For 8 single layers, we calculated the band gap, electron affinity and ionisation energy with HSE06, using the unnamed plane-wave code. The results are collected in the following table. The crystal structures had been relaxed with PBE before these calculations.

| crystal | band gap (eV) | electron affinity (eV) | ionisation energy (eV) |
|---|---|---|---|
| PtSe2 | 1.960 | 4.24 | 6.200 |
| GaAl3N4 | 3.907 | 2.13 | 6.035 |
| MgMnZn2Cl8 | 4.866 | 3.10 | 7.968 |
| GaAlN2 | 3.782 | 2.24 | 6.022 |
| Hf4PtSe2S8 | 1.720 | 4.77 | 6.492 |
| ZnPb2O3 | 3.251 | 1.75 | 4.999 |
| GaN | 3.406 | 2.60 | 6.001 |
| MgZnCl4 | 6.043 | 2.92 | 8.965 |

On the whole, a larger electron affinity tends to come with a higher ionisation energy. This does not hold for PtSe2 and MgZnCl4. The electron affinity of PtSe2 is larger (4.24 eV against 2.92 eV), but its ionisation energy of 6.200 eV is lower than the 8.965 eV of MgZnCl4. The tendency also breaks down for GaN and GaAl3N4. Although GaN has a larger electron affinity than GaAl3N4, 2.60 eV versus 2.13 eV, its ionisation energy of 6.001 eV is lower than the 6.035 eV of GaAl3N4. If you take only the 3 crystals that contain gallium, the mean electron affinity is 2.32 eV, compared with 3.36 eV for the rest. The electron affinity is largest for Hf4PtSe2S8 (4.77 eV) and smallest for ZnPb2O3 (1.75 eV).